Calculations with r2SCAN in VASP give the maximum atomic spin moment and gap between filled and empty levels of 8 point defects in crystals that contain lead. The table collects the results. The geometries were not relaxed with the same method. They had been relaxed with PBEsol in advance.

\begin{tabular}{lrrrr}
\hline
crystal & crystal structure & defect & max. spin moment of an atom (μB) & gap between filled and empty levels (eV) \\
\hline
Sc2SnPbO6 & R3 & Ti-doped, cell of 30 atoms & 0.39 & 0.6 \\
PbF2 & Immm & Ga-doped, +1.6\% biaxial strain in the (110) plane, cell of 24 atoms & 0.44 & 1.2 \\
MgPbO3 & R3c & 25\% Ag & 0.47 & 0.0 \\
VPbO3 & P4mm & H-doped, cell of 30 atoms & 1.75 & 0.7 \\
Pb4SeS3 & R-3m & Se vacancy, cell of 31 atoms & 0.00 & 0.1 \\
PbI2 & – & Tl-doped, sheet, cell of 36 atoms & 0.23 & 0.3 \\
ZrTiPb2O6 & P4mm & 8.33\% N & 0.52 & 0.0 \\
Cs2CdPbF6 & Fm-3m & Cs vacancy, cell of 39 atoms & 0.05 & 0.0 \\
\hline
\end{tabular}

Knowing the gap between filled and empty levels of a crystal in this table does not tell us much about its maximum atomic spin moment.